**Minimum direct gap, density and volume per atom for crystals of three elements**

For 11 crystals of three elements, the minimum direct gap, density and volume per atom were calculated in the unnamed plane-wave code at the r2SCAN level and are listed in the table. Mean atomic masses come directly from the formulas, not from the calculations.

```
crystal	structure	mean atomic mass (u)	minimum direct gap (eV)	density (g/cm³)	volume per atom (Å³)
Hf2N2O	Cmc2_1	80	3.816	6.639	20.1
LiCuCl2	R-3m	35	2.694	3.530	16.6
MgMoO4	I4_1/a	31	2.787	4.677	10.9
K2CO3	P2_1/c	23	4.574	2.466	15.5
NaGaTe2	I4/mcm	87	0.696	4.958	29.1
FeSbI	Pmn2_1	102	0.778	7.561	22.3
CsIBr2	R-3m	105	2.418	4.272	40.8
K2ICl	P4/mmm	60	4.902	2.578	38.7
Sr3Hf2O7	I4/mmm	61	4.414	6.891	14.7
MgZn3S4	R-3m	44	0.986	4.369	16.6
YNbO4	I4_1/a	41	4.524	5.502	12.4
```

The mean atomic mass mostly follows the volume per atom. A crystal whose volume per atom is larger usually also has a higher mean atomic mass. The tendency does not hold for LiCuCl2 and Sr3Hf2O7. With a volume per atom of 16.6 Å³ against 14.7 Å³, LiCuCl2 still has a mean atomic mass of 35 u, which is lower than the 61 u of Sr3Hf2O7. K2CO3 and YNbO4 form a further exception. K2CO3's volume per atom is larger, at 15.5 Å³ against 12.4 Å³, and still its mean atomic mass is lower: 23 u against 41 u for YNbO4. Crystals that contain iodine (3 of them) average 33.9 Å³ in volume per atom, compared with 17.0 Å³ for the remaining entries.